Calculated ionisation energy, band gap and electron affinity for films with (010) faces

This covers 9 films with (010) faces. For each one the table gives ionisation energy, band gap and electron affinity, calculated with HSE06@PBE in GPAW. Before these runs, the structures were relaxed with a different method, r2SCAN.

```
crystal        crystal structure    film  ionisation energy (eV)  band gap (eV)  electron affinity (eV)
CsO(010)                    Immm  12.7 Å                    3.55           2.57                     1.0
BaCl2(010)                  Pnma   7.0 Å                    7.97           6.42                     1.6
ZrHfO4(010)                 Pmmn   7.1 Å                    7.07           5.46                     1.6
HfO2(010)                 Pca2_1  10.0 Å                    8.24           5.36                     2.9
YNbO4(010)                  C2/c  16.4 Å                    8.32           5.43                     2.9
Cd3Se2S(010)              Cmc2_1   3.7 Å                    6.26           2.66                     3.6
AlIn2As3(010)               Imm2  18.9 Å                    5.26           1.33                     3.9
Al2GaAs3(010)               Imm2  18.3 Å                    5.54           1.61                     3.9
Al4SbAs3(010)                 Cm  10.3 Å                    5.53           1.32                     4.2
```

If you sort by ionisation energy, the band gap mostly rises along with it. A higher ionisation energy tends to mean a larger band gap. HfO2(010) and ZrHfO4(010) go against this. HfO2(010) has the higher ionisation energy of the two (8.24 eV against 7.07 eV), but its band gap is smaller: 5.36 eV against 5.46 eV. Likewise for YNbO4(010) and BaCl2(010). For YNbO4(010) the ionisation energy is 8.32 eV, for BaCl2(010) it is 7.97 eV. So YNbO4(010) has the higher ionisation energy. But the band gap of YNbO4(010) (5.43 eV) is smaller than that of BaCl2(010) (6.42 eV).